We calculate the effective electron mass and mean nearest-neighbour distance of 12 crystals of space group P4mm with PBE, using VASP 6.6.1, and collect the results in the table below.

| crystal | electron mass (mₑ) | mean nearest-neighbour distance (Å) |
|---|---|---|
| NaSc2NbO6 | 0.43 | 2.024 |
| HfTi2Pb3O9 | 0.93 | 2.038 |
| BaSrTi2O6 | 0.63 | 2.081 |
| K3TaNb2O9 | 0.43 | 2.112 |
| Ca2HfSnO6 | 0.43 | 2.115 |
| ZrHfPb2O6 | 0.33 | 2.153 |
| KYTaBiO6 | 0.47 | 2.166 |
| BaCaHf2O6 | 0.56 | 2.177 |
| Y3AlIn2N6 | 0.13 | 2.229 |
| CsTlHBr | 0.39 | 2.787 |
| KNaLi2Se2 | 0.26 | 2.810 |
| KNaMg2As2 | 0.12 | 2.920 |

Sort the table by mean nearest-neighbour distance, and the effective electron mass mostly decreases along it. BaCaHf2O6 does not fit this tendency: its mean nearest-neighbour distance is larger than that of NaSc2NbO6 (2.177 Å against 2.024 Å), yet its effective electron mass is larger, 0.56 mₑ against 0.43 mₑ.